**Computed data for films that contain silicon: minimum direct gap and electron affinity**

All values in the table were calculated with PBE+D3(BJ) in VASP and give the minimum direct gap and electron affinity of 6 films that contain silicon. Before the calculations, each structure was relaxed with LDA.

```
crystal         crystal structure              film  minimum direct gap (eV)  electron affinity (eV)
Si2GeN4(010)               P2_1/m             4.4 Å                     0.82                    5.11
SiGe3(10-10)               P6_3mc  10.2 Å, H-capped                     0.83                    3.60
SiGe2C(11-20)                 R3m             3.5 Å                     0.97                    4.13
SiGeSn2(11-20)                R3m   8.4 Å, H-capped                     0.98                    3.68
SiC(110)              zinc blende   4.6 Å, H-capped                     2.85                    2.56
MgSiO3(10-11)                 R-3             3.9 Å                     2.91                    2.32
```

Si2GeN4(010) has the largest electron affinity in the table (5.11 eV), and MgSiO3(10-11) has the smallest electron affinity (2.32 eV). As a tendency, a smaller electron affinity is found together with a larger minimum direct gap.

One exception is SiGe2C(11-20), whose minimum direct gap (0.97 eV) is larger than that of SiGe3(10-10) (0.83 eV) while its electron affinity (4.13 eV) is larger than that of SiGe3(10-10) (3.60 eV). For Si2GeN4(010) and SiGe3(10-10), the minimum direct gap is almost the same (0.82 eV, 0.83 eV), while the electron affinity differs clearly (5.11 eV, 3.60 eV).